This brief collects calculated values of density of states at the Fermi level, lattice parameter a and density for 7 crystals of space group Pm-3m. All calculations were done with PBEsol in GPAW 26.7.0.

\begin{tabular}{lrrr}
\hline
crystal & DOS at the Fermi level (states/eV per atom) & a (Å) & density (g/cm³) \\
\hline
Bi & 0.559 & 3.2222 & 10.37 \\
Co3InN & 0.599 & 3.7990 & 9.26 \\
Fe3NiN & 1.131 & 3.7301 & 7.69 \\
In & 0.537 & 2.9967 & 7.08 \\
Te & 0.537 & 3.1439 & 6.82 \\
As & 0.409 & 2.6922 & 6.38 \\
Ge & 0.488 & 2.6669 & 6.36 \\
\hline
\end{tabular}

Crystals with a larger lattice parameter a tend to have a higher density of states at the Fermi level as well. One exception is Co3InN. Its lattice parameter a of 3.7990 Å is larger than the 3.7301 Å of Fe3NiN, but its density of states at the Fermi level, 0.599 states/eV per atom, is lower than that of Fe3NiN, 1.131 states/eV per atom. At 1.131 states/eV per atom, the density of states at the Fermi level of Fe3NiN is the highest in the set. At the other end is As, with 0.409 states/eV per atom.